Crystals of two elements and their computed bulk moduli

Here we have 9 crystals of two elements. Their bulk moduli were computed with PBEsol, using the unnamed code. The mean atomic mass in the table is not a calculated result: it follows directly from the chemical formula.

```json
[
  {"crystal": "WRu3", "structure": "P6_3/mmc", "mean atomic mass (u)": 121.76, "bulk modulus (GPa)": 340},
  {"crystal": "ZrMo2", "structure": "Fd-3m", "mean atomic mass (u)": 94.37, "bulk modulus (GPa)": 203},
  {"crystal": "BeRh", "structure": "Pm-3m", "mean atomic mass (u)": 55.96, "bulk modulus (GPa)": 229},
  {"crystal": "Ta2N", "structure": "P-3m1", "mean atomic mass (u)": 125.30, "bulk modulus (GPa)": 288},
  {"crystal": "Hf2N", "structure": "P4_2/mnm", "mean atomic mass (u)": 123.66, "bulk modulus (GPa)": 205},
  {"crystal": "GdRh", "structure": "CsCl type", "mean atomic mass (u)": 130.08, "bulk modulus (GPa)": 116},
  {"crystal": "YAs", "structure": "rock salt", "mean atomic mass (u)": 81.91, "bulk modulus (GPa)": 83},
  {"crystal": "TaN", "structure": "P6/mmm", "mean atomic mass (u)": 97.48, "bulk modulus (GPa)": 300},
  {"crystal": "TaCo", "structure": "Pm-3m", "mean atomic mass (u)": 119.94, "bulk modulus (GPa)": 197}
]
```

At one end of the bulk modulus range we find WRu3 with 340 GPa, and at the other end YAs with 83 GPa. Sorting the table by mean atomic mass does not bring the bulk modulus into any clear order. The mean atomic mass hardly separates WRu3 (121.76 u) from TaCo (119.94 u), while the bulk modulus does: 340 GPa for WRu3, 197 GPa for TaCo.